# Computed band gaps: crystals of space group P3m1 that contain selenium

The table lists the band gaps of 6 crystals of space group P3m1 that contain selenium, as calculated with r2SCAN+D3(BJ) in GPAW. All structures had been relaxed beforehand, with r2SCAN. No calculation is needed for the mean atomic mass, which is given by the formula.

| crystal | band gap (eV) | mean atomic mass (u) |
|---|---|---|
| ZnHg2Se3 | 0.00 | 117 |
| ZnCdHgSe3 | 0.42 | 103 |
| Cd4Te2SeS | 0.58 | 102 |
| Zn2TeSe | 1.00 | 84 |
| Zn2CdSeS2 | 1.68 | 64 |
| MgZn2SeS2 | 2.27 | 50 |

Sorted by band gap, the crystals stand in the reverse of their order by mean atomic mass. Among the listed crystals, 3 contain sulfur. Their mean band gap is 1.51 eV, against 0.47 eV for the others. Of all crystals in the table, ZnHg2Se3 has the smallest band gap (0.00 eV) and MgZn2SeS2 the largest (2.27 eV).